## Distance to the site's neighbours and change in volume per atom of bismuth-doped crystals

The values in the following table are the distance to the site's neighbours and change in volume per atom of 14 bismuth-doped crystals. I obtained them from r2SCAN calculations carried out in the unnamed code.

\begin{tabular}{lrrrr}
\hline
crystal & crystal structure & defect & mean distance to neighbours (Å) & change in volume (\%) \\
\hline
In & I4/mmm & Bi-doped, cell of 32 atoms & 3.396 & 0.84 \\
Au5Sn & R32 & Bi-doped, cell of 24 atoms & 3.043 & 1.48 \\
Mg2Si & antifluorite & Bi-doped, cell of 48 atoms & 2.940 & 1.50 \\
Si5Ge6Pb & P3m1 & Bi-doped, cell of 36 atoms & 2.839 & 1.91 \\
W & bcc & Bi-doped, cell of 32 atoms & 2.839 & 1.16 \\
Pt & fcc & Bi-doped, cell of 27 atoms & 2.830 & 2.05 \\
WSi2 & I4/mmm & Bi-doped, cell of 48 atoms & 2.740 & 2.13 \\
AlNi & CsCl type & Bi-doped, cell of 32 atoms & 2.736 & 5.70 \\
Cu & fcc & Bi-doped, cell of 27 atoms & 2.668 & 5.32 \\
UOs2Si2 & I4/mmm & Bi-doped, cell of 40 atoms & 2.634 & 2.22 \\
FeCo & CsCl type & Bi-doped, cell of 32 atoms & 2.594 & 3.49 \\
Ni3Si & Cu3Au type & Bi-doped, cell of 32 atoms & 2.592 & 3.80 \\
TaSi4C5 & P3m1 & Bi-doped, cell of 40 atoms & 2.396 & 1.77 \\
VSiC2 & P3m1 & Bi-doped, cell of 48 atoms & 2.311 & 2.56 \\
\hline
\end{tabular}

The largest distance to the site's neighbours in the table belongs to Bi-doped In (3.396 Å), the smallest to Bi-doped VSiC2 (2.311 Å). A larger change in volume per atom mostly goes with a smaller distance to the site's neighbours in this table. Compare Bi-doped AlNi and Bi-doped TaSi4C5. Although the change in volume per atom of Bi-doped AlNi (5.70 %) is larger than that of Bi-doped TaSi4C5 (1.77 %), the distance to the site's neighbours of Bi-doped AlNi (2.736 Å) is larger than that of Bi-doped TaSi4C5 (2.396 Å).